This table covers 12 sheets that contain iodine. The columns give band gap and mean nearest-neighbour distance, calculated with r2SCAN+D3(BJ) using VASP.

```
crystal,form,band gap (eV),mean nearest-neighbour distance (Å)
YCI,2 layers,0.0,2.25
Lu2CIBrN,single layer,0.0,2.15
MoPI,2 layers,0.0,2.56
La2CIBrN,single layer,0.0,2.29
In2SbI,single layer,0.9,2.92
NbI2O,3 layers,1.1,2.33
HgI2,5 layers,1.6,2.83
Ag2IBr,"turned 180°, I over a hollow",1.7,2.77
PbI2,4 layers,2.7,3.24
CdI2,single layer,2.9,3.00
YSbI6,2 layers,2.9,3.03
MgI2,3 layers,4.2,2.92
```

As a tendency, a larger band gap goes with a larger mean nearest-neighbour distance. The tendency does not hold for MgI2 and PbI2. MgI2 has a larger band gap (4.2 eV vs. 2.7 eV). Its mean nearest-neighbour distance is nonetheless smaller (2.92 Å vs. 3.24 Å). For the mean nearest-neighbour distance, Lu2CIBrN marks the low end of the table and PbI2 the high end.